For 11 crystals of space group R3m, band gaps were calculated with LDA in PySCF 2.15.1 and are tabulated below. These calculations use structures relaxed with rev-vdW-DF2. Unlike the other columns, the mean atomic mass follows from the formula alone.

| crystal | mean atomic mass (u) | band gap (eV) |
|---|---|---|
| SnBiSbTe4 | 137.12 | 0.20 |
| GeSb2S4 | 63.48 | 0.23 |
| GeSnBi2Te5 | 138.59 | 0.24 |
| GeSb2Te3S | 104.43 | 0.25 |
| GeBi2Te2Se2 | 129.10 | 0.29 |
| GeBi2Te4 | 143.00 | 0.30 |
| GeBi2Se4 | 115.21 | 0.33 |
| WTeS | 114.50 | 0.43 |
| WTe2 | 146.35 | 0.86 |
| WS2 | 82.65 | 1.00 |
| BN | 12.41 | 3.97 |

- Of all entries, BN has the largest band gap, at 3.97 eV, and SnBiSbTe4 the smallest, at 0.20 eV.
- Sorting by the band gap gives no clear trend in the mean atomic mass.
- Mean band gap: 0.27 eV for the 6 crystals that contain germanium, 1.29 eV for the others.

Band gaps from LDA tend to fall below measured ones.